Mean nearest-neighbour distances of crystals of space group R-3m that contain selenium

I ran SevenNet-0 calculations in SevenNet 0.13.0 for 10 crystals of space group R-3m that contain selenium and collected their mean nearest-neighbour distances in the table below. The column with the mean atomic mass comes from the formula alone.

```
crystal,mean nearest-neighbour distance (Å),mean atomic mass (u)
Pb2SeS,3.0387,131.4
Eu2TeSe,3.1521,127.6
SnPb4Se3S2,3.0292,124.9
AgBiSe2,2.9146,118.7
ScTlSe2,2.8841,101.8
Sn5Se3S2,2.9775,89.5
Cd2SeO,2.5546,79.9
MgCdSe2,2.8009,73.7
P2TeSe,2.7365,67.1
Rb2CdSeSO6,1.9615,44.6
```

The data show a positive link between mean nearest-neighbour distance and mean atomic mass, although some crystals may not follow it. An example against the trend: Eu2TeSe has a larger mean nearest-neighbour distance than Pb2SeS, 3.1521 Å compared with 3.0387 Å, and still a lower mean atomic mass, 127.6 u compared with 131.4 u.